Calculated Fermi velocity and elastic constant C33 of crystals of space group P4/mmm that contain ruthenium

Using VASP and PBEsol, we calculated the Fermi velocity and elastic constant C33 for 15 crystals of space group P4/mmm that contain ruthenium, and the table shows the results.

| crystal | mean Fermi velocity (×10⁵ m/s) | C33 (GPa) |
|---|---|---|
| CoRu | 4.016 | 467 |
| Ti2CuRu | 2.691 | 215 |
| TaCo2Ru | 3.272 | 412 |
| NiRuGe2 | 4.217 | 263 |
| AlRu2Mo | 3.837 | 390 |
| Hf2NiRu | 4.104 | 254 |
| PdRu | 4.104 | 373 |
| TaRhRu2 | 4.708 | 425 |
| NbRuMo2 | 3.830 | 363 |
| CoRu2W | 4.095 | 470 |
| TiRuCN | 3.370 | 679 |
| NiRuSi2 | 4.779 | 364 |
| CuRu2 | 3.911 | 336 |
| NiPtRu2 | 3.004 | 420 |
| NbIrRu2 | 4.838 | 448 |

No crystal in the table exceeds the Fermi velocity of NbIrRu2, at 4.838 ×10⁵ m/s, and none falls below that of Ti2CuRu, at 2.691 ×10⁵ m/s. In this set, the Fermi velocity does not follow the elastic constant C33 in any obvious way.